## Crystals of space group I-4 that contain selenium, calculated band gap, effective hole mass and effective electron mass

Below are 6 crystals of space group I-4 that contain selenium with their band gap, effective hole mass and effective electron mass. Each value was computed in GPAW at the GLLB-SC level. The crystal structures were relaxed beforehand with PBE.

<table>
<tr><th>crystal</th><th>band gap (eV)</th><th>hole mass (mₑ)</th><th>electron mass (mₑ)</th></tr>
<tr><td>GaPSe4</td><td>2.74</td><td>0.8</td><td>0.799</td></tr>
<tr><td>Li2ZnSnSe4</td><td>2.76</td><td>0.5</td><td>0.319</td></tr>
<tr><td>Ga2CdSe4</td><td>2.38</td><td>0.4</td><td>0.163</td></tr>
<tr><td>ZnGa2Se4</td><td>2.40</td><td>0.4</td><td>0.158</td></tr>
<tr><td>MgZnCd2Se4</td><td>2.28</td><td>0.4</td><td>0.146</td></tr>
<tr><td>Zn4TeSe2S</td><td>2.08</td><td>0.3</td><td>0.126</td></tr>
</table>

In most cases, where the effective electron mass is larger, the band gap is larger. Not all pairs follow the trend. GaPSe4 has a larger effective electron mass than Li2ZnSnSe4 (0.799 mₑ vs. 0.319 mₑ). Its band gap is smaller, though: 2.74 eV vs. 2.76 eV. Top of the range in band gap: Li2ZnSnSe4, 2.76 eV. Bottom: Zn4TeSe2S, 2.08 eV.